**Point defects in crystals that contain carbon: density of states near the Fermi level and outward shift of the neighbours**

This table contains density of states near the Fermi level and outward shift of the neighbours of 16 point defects in crystals that contain carbon. The values come from r2SCAN calculations run in VASP.

| crystal | crystal structure | defect | DOS within 0.4 eV of the Fermi level (states/eV per atom) | mean outward shift of neighbours (Å) |
|---|---|---|---|---|
| Si3GeSnC3 | Cm | Si-on-Ge antisite, cell of 32 atoms | 0.066 | -0.02 |
| Ge2PbC3 | P3m1 | C vacancy (site 2 of 3), cell of 23 atoms | 0.202 | 0.18 |
| ZrNbCN | R3m | Nb vacancy, cell of 27 atoms | 0.249 | 0.10 |
| Zr3MoC4 | R-3m | C vacancy (next to 6 Zr), cell of 31 atoms | 0.256 | 0.08 |
| ZrTa5C6 | P-3m1 | C vacancy (site 3 of 3), cell of 35 atoms | 0.283 | 0.11 |
| Zr3Hf2CN4 | R3m | N vacancy (site 2 of 4), cell of 29 atoms | 0.286 | 0.06 |
| HfTa2NbC4 | Cmmm | Ta-on-Nb antisite, cell of 32 atoms | 0.286 | -0.01 |
| ZrHfCN | P3m1 | C-on-N antisite, cell of 36 atoms | 0.287 | 0.00 |
| TaNb2CN2 | P3m1 | Ta vacancy, cell of 23 atoms | 0.310 | 0.11 |
| TiTa3Al2C2 | P3m1 | Ta vacancy (site 2 of 3), cell of 31 atoms | 0.333 | 0.00 |
| WSiC2 | R3m | W vacancy, cell of 27 atoms | 0.338 | 0.06 |
| Ta6C2N | P312 | C vacancy (site 2 of 2), cell of 26 atoms | 0.340 | 0.01 |
| TaSiC2 | R3m | C-on-Si antisite, cell of 28 atoms | 0.344 | -0.25 |
| Nb3CN2 | Immm | C-on-N antisite, cell of 30 atoms | 0.373 | -0.08 |
| TiNbCN | P4/mmm | N vacancy, cell of 31 atoms | 0.388 | 0.11 |
| ZrWC | P3m1 | Zr-on-W antisite, cell of 27 atoms | 0.479 | 0.07 |

The Zr-on-W antisite in ZrWC has the highest density of states near the Fermi level, at 0.479 states/eV per atom. The Si-on-Ge antisite in Si3GeSnC3 has the lowest, at 0.066 states/eV per atom. No clear relation between density of states near the Fermi level and outward shift of the neighbours is seen in this table. The C vacancy in Ta6C2N and the C-on-Si antisite in TaSiC2 are nearly matched in density of states near the Fermi level, at 0.340 states/eV per atom and 0.344 states/eV per atom. Their outward shift of the neighbours values, 0.01 Å and -0.25 Å, are not.